# Crystals of four elements: Poisson's ratio, volume per atom, Debye temperature and longitudinal speed of sound

This table holds Poisson's ratio, volume per atom, Debye temperature and longitudinal speed of sound for 8 crystals of four elements. The calculations used PET-OMat-S as implemented in UPET 0.3.1.

```
crystal      structure  Poisson's ratio  volume per atom (Å³)  elastic Debye temperature (K)  longitudinal speed of sound (km/s)
ZrCo6Si4Ge2       P3m1            0.247                  12.4                            569                                6.88
TaWMoP3             R3            0.240                  15.0                            478                                6.10
HfTiMo2Si4          Pm            0.291                  15.1                            457                                6.26
CoPtIr2Si4          Pm            0.305                  14.1                            387                                5.31
Ni3Pd2PtRu2       Pmm2            0.322                  13.4                            367                                5.09
Al2Ga4As5N          Pm            0.253                  21.0                            351                                5.10
Co2NiPdGe4          Pm            0.328                  14.2                            349                                5.01
BaSrAl2Pt2        Pmm2            0.397                  26.4                            144                                3.07
```

In most cases, the crystal with the higher longitudinal speed of sound has the lower Poisson's ratio. Not all crystals follow this. ZrCo6Si4Ge2 has a higher longitudinal speed of sound than TaWMoP3, 6.88 km/s against 6.10 km/s. Its Poisson's ratio, 0.247, is still higher than the 0.240 of TaWMoP3.